In what follows, 8 tungsten vacancies are compared by their maximum shift of a host atom, outward shift of the neighbours and defect formation energy, all calculated with PBE+D3(BJ) in VASP 6.6.1.

\begin{tabular}{lrrrrr}
\hline
crystal & crystal structure & defect & max. shift of a host atom (Å) & mean outward shift of neighbours (Å) & defect formation energy (eV) \\
\hline
WMoSe2S2 & P3m1 & W vacancy, cell of 23 atoms & 0.2 & -0.037 & 5.2 \\
WMoTeSe3 & Imm2 & W vacancy (next to 2 Se and 4 Te), cell of 23 atoms & 0.1 & -0.105 & 3.0 \\
WSeS & P-3m1 & W vacancy, cell of 23 atoms & 0.1 & -0.028 & 5.3 \\
WMoTe2S2 & P-6m2 & W vacancy, −0.75\% biaxial strain in the (0001) plane, cell of 23 atoms & 0.1 & 0.041 & 5.6 \\
W3MoSe4S4 & Pmm2 & W vacancy (site 1 of 3), cell of 23 atoms & 0.1 & 0.023 & 6.3 \\
W3MoS8 & P-6m2 & W vacancy (site 1 of 2), cell of 47 atoms & 0.1 & -0.002 & 6.4 \\
WSe2 & P6\_3/mmc & W vacancy, +0.8\% biaxial strain in the (0001) plane, cell of 23 atoms & 0.1 & -0.024 & 3.2 \\
W3MoSe8 & Pmm2 & W vacancy (site 2 of 3), cell of 23 atoms & 0.1 & -0.036 & 4.8 \\
\hline
\end{tabular}

A larger outward shift of the neighbours is, for the most part, accompanied by a higher defect formation energy. An exception appears with the W vacancy in WMoTe2S2 and the W vacancy in W3MoS8. Although the W vacancy in WMoTe2S2 has the larger outward shift of the neighbours (0.041 Å against -0.002 Å), its defect formation energy of 5.6 eV is lower than the 6.4 eV of the W vacancy in W3MoS8. Splitting the table, the 5 crystals that contain sulfur average 5.8 eV in defect formation energy, and the rest 3.7 eV. The defect formation energy ranges from 3.0 eV for the W vacancy in WMoTeSe3 to 6.4 eV for the W vacancy in W3MoS8. The defects are neutral, and their energies are for atoms exchanged with the pure elements.